### Densities of crystals that contain selenium

We calculated densities for 9 crystals that contain selenium with PBEsol, using the unnamed code, and put the results in the table below. The mean atomic mass is fixed by the formula alone and isn't an output of the calculations.

```
crystal            density (g/cm³)  mean atomic mass (u)
PtSe (rock salt)             12.86                137.03
PtTeSe (P3m1)                10.18                133.88
WSe2 (rutile)                 9.06                113.93
MoSe (rock salt)              8.51                 87.46
Hg3Se2S (P3m1)                7.93                131.96
ZnSe2 (Pa-3)                  6.11                 74.44
TiSe2 (CdI2 type)             5.50                 68.60
SnSeS (P3m1)                  5.17                 76.58
GaSe (R3m)                    4.97                 74.35
```

There's a general trend here: the higher the mean atomic mass, the higher the density, more or less. It doesn't hold for Hg3Se2S compared with WSe2. Its mean atomic mass is higher (131.96 u against 113.93 u), yet its density, at 7.93 g/cm³, is lower than that of WSe2, at 9.06 g/cm³.

Why is Hg3Se2S less dense than WSe2 when its atoms are heavier? Each atom in Hg3Se2S occupies 27.6 Å³, compared with 20.9 Å³ in WSe2, and that extra room outweighs the extra mass. Of all the crystals listed, PtSe comes out with the highest density, 12.86 g/cm³, while GaSe has the lowest, 4.97 g/cm³.